Crystals that contain arsenic: volume per atom and density

The table lists the volume per atom and density of 10 crystals that contain arsenic, calculated with PBEsol in VASP.

```
crystal        structure  volume per atom (Å³)  density (g/cm³)
AlGa2Sb2As            Cm                 26.68             5.03
SbAs                  C2                 25.95             6.29
AlIn5As3P3          P3m1                 25.87             4.91
GeAs2Te2S2            Cm                 25.53             5.04
In8As4P3N            R3m                 25.31             5.43
ZrIrAs      half-Heusler                 18.83            10.53
CaMn2As2           P-3m1                 18.14             5.49
Ni2AsBr            P-4m2                 17.86             6.33
NiAs              Cmc2_1                 13.87             8.00
BiAsO4              Cmmm                 12.83             7.50
```

The data show a general trend of density falling with increasing volume per atom. For SbAs and GeAs2Te2S2 the trend does not hold: SbAs has the larger volume per atom (25.95 Å³, 25.53 Å³ for GeAs2Te2S2), and its density of 6.29 g/cm³ is higher than the 5.04 g/cm³ of GeAs2Te2S2. The higher density of SbAs, despite its larger volume per atom, results from its heavier atoms: the mean atomic mass is 98 u for SbAs against 77 u for GeAs2Te2S2. Since density is mean atomic mass divided by volume per atom, this accounts for the difference. Another exception concerns ZrIrAs and Ni2AsBr. Although ZrIrAs has the larger volume per atom of the two (18.83 Å³ against 17.86 Å³), the density of ZrIrAs is higher (10.53 g/cm³ against 6.33 g/cm³). Density is the mean atomic mass divided by the volume per atom. For ZrIrAs the mean atomic mass is 119 u, against 68 u for Ni2AsBr, which makes ZrIrAs denser despite its larger volume per atom. Among the listed crystals, density is highest for ZrIrAs (10.53 g/cm³) and lowest for AlIn5As3P3 (4.91 g/cm³).